Table of mean nearest-neighbour distance, density and bulk modulus, crystals that contain boron

The table below lists mean nearest-neighbour distance, density and bulk modulus for 13 crystals that contain boron, calculated with PET-MAD-S 1.6 in UPET. Mean atomic mass is fixed by composition and is listed for reference, not as a result.

| crystal | structure | mean nearest-neighbour distance (Å) | density (g/cm³) | mean atomic mass (u) | bulk modulus (GPa) |
|---|---|---|---|---|---|
| Zr2RuB | P6_3/mmc | 2.501 | 7.37 | 73.58 | 139 |
| AlB2Sb3P6 | P31m | 2.214 | 4.08 | 49.98 | 43 |
| AlIn2B3As6 | Cm | 2.202 | 5.26 | 61.55 | 82 |
| ScNbB2 | Pmn2_1 | 2.131 | 5.45 | 39.87 | 165 |
| B4Sb2AsP | P3m1 | 2.104 | 5.31 | 49.08 | 128 |
| InB2P3 | R3 | 2.070 | 3.96 | 38.23 | 92 |
| MgTiB4 | Immm | 1.972 | 3.57 | 19.24 | 151 |
| WMoB4 | R3m | 1.940 | 9.79 | 53.84 | 255 |
| WMoB8 | Pmmn | 1.871 | 7.22 | 36.63 | 293 |
| B2CS | R3m | 1.692 | 3.00 | 16.42 | 174 |
| B3PN2 | Imm2 | 1.654 | 3.28 | 15.24 | 255 |
| In2B3N5 | C2 | 1.609 | 5.95 | 33.21 | 206 |
| BN | zinc blende | 1.561 | 3.52 | 12.41 | 363 |

The bulk modulus of BN is the highest in the set (363 GPa), and that of AlB2Sb3P6 is the lowest (43 GPa). Sorting by mean nearest-neighbour distance roughly reverses the order by bulk modulus, with a larger mean nearest-neighbour distance usually meaning a lower bulk modulus. The tendency breaks for WMoB8 and In2B3N5. Although the mean nearest-neighbour distance of WMoB8 (1.871 Å) is larger than that of In2B3N5 (1.609 Å), the bulk modulus of WMoB8 (293 GPa) is higher than that of In2B3N5 (206 GPa). The 3 crystals that contain nitrogen have a mean bulk modulus of 275 GPa, the rest a mean of 152 GPa.

Calculations of this kind don't show whether all of these crystals can be made. Some of them exist only on paper.